### Calculated values of ionisation energy, band gap and electron affinity across films that contain tellurium

The table that follows reports the ionisation energy, band gap and electron affinity of 11 films that contain tellurium, each calculated with HSE06@PBE in GPAW. Before these calculations, the structures had been relaxed with PBEsol.

| crystal | crystal structure | film | ionisation energy (eV) | band gap (eV) | electron affinity (eV) |
|---|---|---|---|---|---|
| ZnCd2Te3(010) | Imm2 | 6.7 Å | 5.53 | 2.28 | 3.25 |
| LiBiTeSe(100) | Pmn2_1 | 4.4 Å | 5.19 | 1.81 | 3.38 |
| K4TeSe(11-20) | R-3m | 8.3 Å | 4.31 | 2.40 | 1.91 |
| ZnCdHgTe3(100) | Imm2 | 6.7 Å | 5.46 | 1.87 | 3.58 |
| MgZn2Te3(11-20) | P3m1 | 8.7 Å | 5.89 | 2.84 | 3.05 |
| Zn3Te2Se(11-20) | P3m1 | 6.3 Å | 5.88 | 2.41 | 3.47 |
| TlBiTeSe(11-20) | R3m | 4.4 Å | 5.07 | 1.78 | 3.29 |
| Ge5Te3S2(010) | Cm | 6.0 Å | 4.92 | 0.90 | 4.02 |
| Pb5TeS4(110) | I4/m | 6.7 Å | 4.48 | 1.30 | 3.18 |
| Ge3TeSeS(010) | Cm | 7.9 Å | 5.08 | 1.25 | 3.83 |
| TeO2(010) | P2_12_12_1 | 4.9 Å | 6.72 | 4.50 | 2.22 |

Of all the entries, TeO2(010) reaches the highest ionisation energy, 6.72 eV, whereas K4TeSe(11-20) shows the lowest, 4.31 eV. Crystals with a higher ionisation energy tend to have a larger band gap as well. Compare Ge3TeSeS(010) with K4TeSe(11-20). The ionisation energy is higher for Ge3TeSeS(010) (5.08 eV against 4.31 eV), but the band gap of Ge3TeSeS(010) is smaller (1.25 eV against 2.40 eV). The 3 crystals that contain sulfur have a mean ionisation energy of 4.83 eV, while the others average 5.51 eV.